Below are the band gap and mean nearest-neighbour distance of 16 single layers, each calculated with r2SCAN+rVV10 using the unnamed plane-wave code.

| crystal | band gap (eV) | mean nearest-neighbour distance (Å) |
|---|---|---|
| Li3AlGa2S6 | 3.217 | 2.3202 |
| Li3Ga2InS6 | 2.889 | 2.3472 |
| Li3ScGa2S6 | 2.806 | 2.3404 |
| GaInSe2 | 1.981 | 2.5088 |
| GeSnSe2 | 1.359 | 2.5837 |
| Mo2Te2SeS | 1.274 | 2.5353 |
| Bi3SbTe5Se | 1.133 | 2.9746 |
| GeSnTe2 | 0.985 | 2.7899 |
| Ge2SnSe3S3 | 0.708 | 2.4929 |
| Bi2As2Te2SeS3 | 0.707 | 2.6284 |
| ZrTiSnSe6 | 0.498 | 2.6037 |
| WPI | 0.000 | 2.5612 |
| V2Br3F3 | 0.000 | 2.1849 |
| CrSe2 | 0.000 | 2.4882 |
| TiVPbS6 | 0.000 | 2.3609 |
| TaFeSe4 | 0.000 | 2.4414 |

The mean nearest-neighbour distance does not follow the band gap in any clear way here. Bi3SbTe5Se has the largest mean nearest-neighbour distance here (2.9746 Å), while V2Br3F3 has the smallest (2.1849 Å).